# Change in volume per atom, maximum gap near the Fermi level and distance to the site's neighbours across point defects in crystals that contain zinc

Here we report the change in volume per atom, maximum gap near the Fermi level and distance to the site's neighbours for 9 point defects in crystals that contain zinc, all calculated with PBEsol using VASP 6.6.1.

<table>
<tr><th>crystal</th><th>crystal structure</th><th>defect</th><th>change in volume (%)</th><th>max. gap near the Fermi level (eV)</th><th>mean distance to neighbours (Å)</th></tr>
<tr><td>MgZnMo2O8</td><td>P2</td><td>Ta-doped, cell of 24 atoms</td><td>0.91</td><td>2.5</td><td>1.921</td></tr>
<tr><td>Zn2SiO4</td><td>I-42d</td><td>Sn-doped, cell of 28 atoms</td><td>4.21</td><td>2.0</td><td>1.958</td></tr>
<tr><td>TiZnO3</td><td>C2/m</td><td>In-doped, cell of 30 atoms</td><td>2.21</td><td>3.1</td><td>2.169</td></tr>
<tr><td>Zn2SeS</td><td>R3m</td><td>14.3% P</td><td>0.00</td><td>1.5</td><td>2.291</td></tr>
<tr><td>ZnS</td><td>R3m</td><td>20% Au</td><td>2.43</td><td>0.5</td><td>2.396</td></tr>
<tr><td>Zn3SeS2</td><td>Imm2</td><td>Ga-doped, cell of 30 atoms</td><td>1.53</td><td>1.4</td><td>2.474</td></tr>
<tr><td>MgZn2CdSe4</td><td>Pm</td><td>12.5% Ga</td><td>1.32</td><td>0.8</td><td>2.565</td></tr>
<tr><td>MgZn3S4</td><td>Pm</td><td>Cl-doped, cell of 32 atoms</td><td>2.33</td><td>2.2</td><td>2.572</td></tr>
<tr><td>ZnCdTeSe</td><td>Pmm2</td><td>12.5% Bi</td><td>1.58</td><td>0.3</td><td>2.731</td></tr>
</table>

In these data, the distance to the site's neighbours does not follow the change in volume per atom in any clear way. Sn-doped Zn2SiO4 has the largest change in volume per atom in the table, at 4.21 %, and Zn2SeS with 14.3% P has the smallest, at 0.00 %. For the 4 crystals that contain selenium, the change in volume per atom averages 1.11 %, compared with 2.42 % for the rest.